Below you'll find 7 crystals of space group I4/m that contain fluorine with their band gap on the k-point mesh, net spin moment per atom and lattice parameter a. These are calculated values. The method was PBE+U, run in VASP. Gaps under 0.1 eV are given as zero.

| crystal | gap on the k-point mesh (eV) | net moment per atom (μB) | a (Å) |
|---|---|---|---|
| SrV2TlF11 | 1.9 | 0.0 | 7.891 |
| SrLiV2F11 | 2.3 | 0.0 | 7.918 |
| NaSrV2F11 | 2.1 | 0.1 | 7.978 |
| SrV2CuF11 | 0.0 | 0.1 | 7.975 |
| RbK2NiF6 | 2.4 | 0.3 | 6.179 |
| SrCr2TlF11 | 1.8 | 0.4 | 9.037 |
| Rb2NaGdF6 | 6.4 | 0.7 | 6.382 |

For lattice parameter a, SrCr2TlF11 is at the top with 9.037 Å. RbK2NiF6 is at the bottom with 6.179 Å. Lattice parameter a and band gap on the k-point mesh mostly move in opposite directions. Where the lattice parameter a is larger, the band gap on the k-point mesh is usually smaller. SrLiV2F11 and SrV2TlF11 go against this. SrLiV2F11 has the larger lattice parameter a, 7.918 Å against 7.891 Å. Yet its band gap on the k-point mesh is larger, 2.3 eV against 1.9 eV.